Computed volume per atom, density of states near the Fermi level and formation energy across crystals that contain aluminium

We report the volume per atom, density of states near the Fermi level and formation energy of 8 crystals that contain aluminium. The values were obtained from PBEsol calculations in GPAW. The mean atomic mass in the table is not a result of the calculations. It follows directly from the chemical formula.

| crystal | mean atomic mass (u) | volume per atom (Å³) | DOS within 0.2 eV of the Fermi level (states/eV per atom) | formation energy (eV/atom) |
|---|---|---|---|---|
| KAlRu2O6 (Imm2) | 36.4 | 10.64 | 0.645 | −1.446 |
| TiAl (Pnma) | 37.4 | 15.84 | 0.630 | −0.387 |
| TaNbAl6 (P-6m2) | 54.5 | 15.79 | 0.477 | −0.193 |
| Zr3Al3PdIr2 (P-62m) | 93.9 | 17.07 | 0.456 | −0.889 |
| Al2Ir (antifluorite) | 82.1 | 16.70 | 0.422 | −0.648 |
| Al4Rh3 (Cm) | 59.5 | 14.84 | 0.379 | −0.740 |
| Al4Ni3Rh (P4/mmm) | 48.4 | 12.17 | 0.341 | −0.761 |
| AlGaBi2 (P-4m2) | 128.7 | 31.82 | 0.303 | 0.079 |

In most cases, the crystals with the higher mean atomic mass have the lower density of states near the Fermi level. A departure from this pattern appears for Zr3Al3PdIr2 and Al4Ni3Rh. The mean atomic mass is higher for Zr3Al3PdIr2 (93.9 u) than for Al4Ni3Rh (48.4 u), yet the density of states near the Fermi level is higher for Zr3Al3PdIr2 (0.456 states/eV per atom) than for Al4Ni3Rh (0.341 states/eV per atom).